Calculated lattice parameter b and lattice parameter a of crystals of space group Cmm2 that contain mercury

This table holds calculated lattice parameter b and lattice parameter a for 6 crystals of space group Cmm2 that contain mercury. I ran the calculations in VASP 6.6.1 at the PBE level.

```json
[
  {"crystal": "Zn4CoCuHg4", "b (Å)": 8.34, "a (Å)": 6.03},
  {"crystal": "Zn2Cd3Hg3Se8", "b (Å)": 8.64, "a (Å)": 8.64},
  {"crystal": "Zn2CdHgTe2Se2", "b (Å)": 8.78, "a (Å)": 8.69},
  {"crystal": "CdHg3Te2S2", "b (Å)": 8.94, "a (Å)": 8.94},
  {"crystal": "Zn2Hg3Pb3Se8", "b (Å)": 8.97, "a (Å)": 8.95},
  {"crystal": "CdHg3Te2Se2", "b (Å)": 9.13, "a (Å)": 9.13}
]
```

The order by lattice parameter b and the order by lattice parameter a agree for every crystal in the table. The lattice parameter b of CdHg3Te2Se2, 9.13 Å, is the largest in the table, and that of Zn4CoCuHg4, 8.34 Å, is the smallest.